The table below lists the net spin moment per atom and band gap of 6 crystals of space group Fm-3m that contain fluorine, calculated with PBE in GPAW. Structural relaxation was carried out separately, with PBEsol, before the present calculations. The mean atomic mass listed in the table is not a calculated result. It follows directly from the chemical formula.

| crystal | mean atomic mass (u) | net moment per atom (μB) | band gap (eV) |
|---|---|---|---|
| K3CoF6 | 29.02 | 0.4 | 0.00 |
| ZrNiF6 | 32.99 | 0.2 | 1.75 |
| K2AgRuF6 | 40.11 | 0.1 | 0.00 |
| K3MoF6 | 32.72 | 0.3 | 1.47 |
| ZrFeF6 | 32.63 | 0.5 | 0.00 |
| ZrMnF6 | 32.52 | 0.6 | 2.34 |

The net spin moment per atom ranges from 0.1 μB for K2AgRuF6 to 0.6 μB for ZrMnF6. There is a general tendency for the net spin moment per atom to be smaller in crystals whose mean atomic mass is higher. Comparing ZrFeF6 with K3CoF6 gives a counterexample. The mean atomic mass is higher for ZrFeF6 (32.63 u against 29.02 u), while the net spin moment per atom is larger (0.5 μB against 0.4 μB).